Sheets that contain molybdenum and their mean nearest-neighbour distance and layer spacing

Below you'll find mean nearest-neighbour distance and layer spacing for 19 sheets that contain molybdenum. These are calculated values. I used UPET 0.3.1 with PET-MAD-S 1.6+D3(BJ).

```
crystal          form  mean nearest-neighbour distance (Å)  layer spacing (Å)
Li2Mo6P3Cl3  2 layers                               2.5157              7.146
Mo2TeSe2S    2 layers                               2.4897              6.989
Mo2TeSe3     2 layers                               2.5549              6.729
Mo5Te2Se8    2 layers                               2.5469              6.707
WMoSe4       4 layers                               2.5217              6.594
MoAsBr       4 layers                               2.5559              6.591
MoSe2        3 layers                               2.5252              6.569
Mo2Se3S      3 layers                               2.4640              6.505
Mo4Se5S3     2 layers                               2.4527              6.494
MoPBr        3 layers                               2.4806              6.359
MoSeS        5 layers                               2.4474              6.359
Mo3Se2S4     2 layers                               2.4294              6.334
WMoSe2S2     3 layers                               2.4436              6.297
WMoSeS3      3 layers                               2.4225              6.224
MoS2         2 layers                               2.4043              6.163
W2MoS6       3 layers                               2.4044              6.131
NbReMo2S8    2 layers                               2.4000              6.123
NbReMoS6     3 layers                               2.4016              6.114
V2MoSiO10    2 layers                               1.6600              4.488
```

For mean nearest-neighbour distance, MoAsBr is at the top with 2.5559 Å. V2MoSiO10 is at the bottom with 1.6600 Å. Mean nearest-neighbour distance and layer spacing tend to go together. Where the mean nearest-neighbour distance is larger, the layer spacing is usually larger too. The trend breaks for MoAsBr and Li2Mo6P3Cl3. Their mean nearest-neighbour distances are 2.5559 Å and 2.5157 Å, their layer spacings 6.591 Å and 7.146 Å. So MoAsBr has the larger mean nearest-neighbour distance but a smaller layer spacing.